Calculated change in volume per atom and distance to the site's neighbours for point defects in crystals that contain selenium

The following table gives the change in volume per atom and distance to the site's neighbours of 9 point defects in crystals that contain selenium. The values are results of LDA calculations carried out in SIESTA.

\begin{tabular}{lrrrr}
\hline
crystal & crystal structure & defect & change in volume (\%) & mean distance to neighbours (Å) \\
\hline
W2SeS3 & P3m1 & 16.7\% P & -0.344 & 2.41 \\
ZnCd3Se4 & P-43m & Li-doped, cell of 32 atoms & -0.222 & 2.46 \\
WMoSe2S2 & P-6m2 & Sc-doped, cell of 24 atoms & 1.574 & 2.48 \\
Cd2SeS & P3m1 & 25\% Ga & -1.683 & 2.49 \\
GaIn7Se8 & Pm & 6.25\% P & -0.568 & 2.49 \\
HfTaW2Se8 & P-6m2 & 4.17\% P & -0.916 & 2.49 \\
NbWSe2S2 & P-6m2 & 12.5\% Br & 0.250 & 2.62 \\
Bi2TeSe & P3m1 & 5.56\% W & -1.750 & 2.63 \\
NbWSe4 & P-6m2 & In-doped, cell of 24 atoms & 3.434 & 2.69 \\
\hline
\end{tabular}

In-doped NbWSe4 shows the largest change in volume per atom in the table (3.434 %), Bi2TeSe with 5.56% W the smallest (-1.750 %). As far as this table goes, the distance to the site's neighbours does not follow the change in volume per atom in any clear way.